### Calculated effective electron mass, mean nearest-neighbour distance, band gap and density across crystals of space group I-4 that contain oxygen

Below are calculated effective electron mass, mean nearest-neighbour distance, band gap and density for 10 crystals of space group I-4 that contain oxygen. The calculations used LDA and ran in GPAW.

| crystal | electron mass (mₑ) | mean nearest-neighbour distance (Å) | band gap (eV) | density (g/cm³) |
|---|---|---|---|---|
| SiGeSn2O8 | 0.23 | 1.7809 | 1.935 | 6.59 |
| BaW2PbO8 | 1.05 | 1.9086 | 3.521 | 7.80 |
| SiGeO4 | 0.53 | 1.6487 | 4.655 | 3.08 |
| BPO4 | 0.58 | 1.4683 | 7.395 | 2.86 |
| SnSiO4 | 0.56 | 1.6783 | 3.342 | 3.41 |
| SrHfTiPbO6 | 0.78 | 2.0839 | 2.466 | 8.25 |
| ZrHfGe2O8 | 0.79 | 1.8341 | 4.044 | 7.45 |
| WMoPb2O8 | 0.99 | 1.8926 | 2.599 | 8.12 |
| GaPO4 | 0.55 | 1.5941 | 4.556 | 3.16 |
| BaMo2PbO8 | 1.19 | 1.8940 | 3.035 | 6.21 |

In most cases, the crystal with the larger band gap has the lower density. Not every crystal fits. BaW2PbO8 has a larger band gap than SiGeSn2O8, 3.521 eV against 1.935 eV. Yet its density is higher, 7.80 g/cm³ against 6.59 g/cm³.

BPO4 has the largest band gap in the table, at 7.395 eV. SiGeSn2O8 has the smallest, at 1.935 eV. On average, the band gap is 2.905 eV for the 4 crystals that contain lead, and 4.321 eV for the others.

The volumes here come from LDA, which usually makes them slightly smaller than measured. The densities are therefore slightly too high.